This entry collects the elastic constant C13, shear modulus, elastic constant C33 and volume per atom of 9 crystals of space group P6/mmm. The values are results of PET-OMat-S calculations performed with UPET.

```
crystal,C13 (GPa),shear modulus (GPa),C33 (GPa),volume per atom (Å³)
ThZn2,54.0,35.94,84.55,21.7
IrSn,90.9,67.98,260.76,20.5
CaZn2Pd3,69.4,43.06,186.65,18.2
CaHfPt10,127.8,69.11,348.39,18.1
Ti,29.1,62.95,259.45,17.1
PrNi2Si3,62.4,59.80,269.90,14.9
ZnCo,40.2,50.23,197.63,14.5
ThNi5,103.7,68.47,274.72,13.9
CaMnCo10,93.4,52.54,265.36,13.2
```

Crystals with a higher shear modulus tend, on the whole, to have a higher elastic constant C33 as well. An exception is found in IrSn and PrNi2Si3. The shear modulus of IrSn is higher (67.98 GPa against 59.80 GPa), but its elastic constant C33, at 260.76 GPa, is lower than that of PrNi2Si3, at 269.90 GPa.